**Crystals that contain nickel, with computed elastic constant C11, Young's modulus and maximum zone-centre phonon frequency without LO shift**

The following values of elastic constant C11, Young's modulus and maximum zone-centre phonon frequency without LO shift were computed for 17 crystals that contain nickel. All calculations were performed with PET-OMat-S in UPET.

\begin{tabular}{lrrrr}
\hline
crystal & structure & C11 (GPa) & Young's modulus (GPa) & max. phonon at Γ, no LO shift (cm⁻¹) \\
\hline
NiPdBiSb & P3m1 & 120 & 75.10 & 203.8 \\
HfNiPb & half-Heusler & 222 & 166.75 & 204.0 \\
Fe2Ni2Ru & I4mm & 322 & 213.56 & 269.7 \\
Ni4N & Pm-3m & 337 & 173.32 & 552.2 \\
Co2Ni4Pd & R-3m & 326 & 231.40 & 290.2 \\
Ni2AuSn & P4/mmm & 210 & 115.60 & 206.8 \\
MnFeNi4Pt2 & P-4m2 & 219 & 223.25 & 248.5 \\
Ni3Pt2Ru3 & P4mm & 375 & 313.57 & 231.9 \\
TiNiSi & P-62m & 266 & 222.70 & 420.1 \\
InNi3AgBi & P3m1 & 153 & 70.21 & 186.8 \\
TiNiRuSi2 & I-4m2 & 220 & 161.54 & 529.8 \\
Al3NiRu & I4mm & 250 & 226.50 & 418.3 \\
Ba2NiB6O12 & R-3 & 168 & 88.38 & 1500.1 \\
Co2Ni3Cu3 & P-4m2 & 230 & 192.83 & 278.3 \\
CoNi2Pt3 & P4/mmm & 349 & 231.13 & 234.5 \\
CoNi4Cu5 & P-6m2 & 296 & 188.03 & 279.0 \\
V2GaNiN & P4/mmm & 384 & 177.34 & 671.1 \\
\hline
\end{tabular}

Crystals with a higher Young's modulus are generally found to have a higher elastic constant C11 as well, although the trend is not followed in every case. The trend does not hold for MnFeNi4Pt2 and Ni4N: although MnFeNi4Pt2 has the higher Young's modulus of the two (223.25 GPa against 173.32 GPa), its elastic constant C11 of 219 GPa is lower than the 337 GPa of Ni4N. Of the crystals listed, Ni3Pt2Ru3 has the highest Young's modulus (313.57 GPa), while InNi3AgBi has the lowest Young's modulus (70.21 GPa). The 3 crystals that contain platinum have a mean Young's modulus of 255.98 GPa, whereas the mean for the others is 164.52 GPa.